This table collects 9 crystals of the Cu3Au type. Their densities of states near the Fermi level were calculated with FLEUR at the PBEsol level. Structure relaxation was done in an earlier step, using r2SCAN. The mean atomic mass column needs no calculation of its own, since the formula fixes it.

```
crystal  DOS within 0.2 eV of the Fermi level (states/eV per atom)  mean atomic mass (u)
TlHg3                                                        0.292                201.54
LuIn3                                                        0.426                129.86
YIn3                                                         0.475                108.34
LaPb3                                                        0.690                190.13
Mn3Sn                                                        0.959                 70.88
Mn3Ge                                                        1.173                 59.36
Nb3Ga                                                        1.176                 87.11
Mn3Pb                                                        1.391                 93.00
Mn3Si                                                        1.423                 48.22
```

If you sort by density of states near the Fermi level, Mn3Si comes out on top with 1.423 states/eV per atom, while TlHg3 sits at the bottom with 0.292 states/eV per atom. Crystals with a higher mean atomic mass tend to have a lower density of states near the Fermi level, though not in every case.

The trend does not hold for Mn3Pb and Mn3Sn. Mn3Pb has a higher mean atomic mass than Mn3Sn (93.00 u and 70.88 u). Its density of states near the Fermi level of 1.391 states/eV per atom is still higher than the 0.959 states/eV per atom of Mn3Sn. Along Mn3Si 1.423 states/eV per atom, Mn3Ge 1.173 states/eV per atom, Mn3Sn 0.959 states/eV per atom, Mn3Pb 1.391 states/eV per atom, where one element descends its group, the density of states near the Fermi level changes direction rather than moving steadily. If you split the table, the 4 crystals that contain manganese come to a mean density of states near the Fermi level of 1.236 states/eV per atom, compared with 0.612 states/eV per atom for the rest.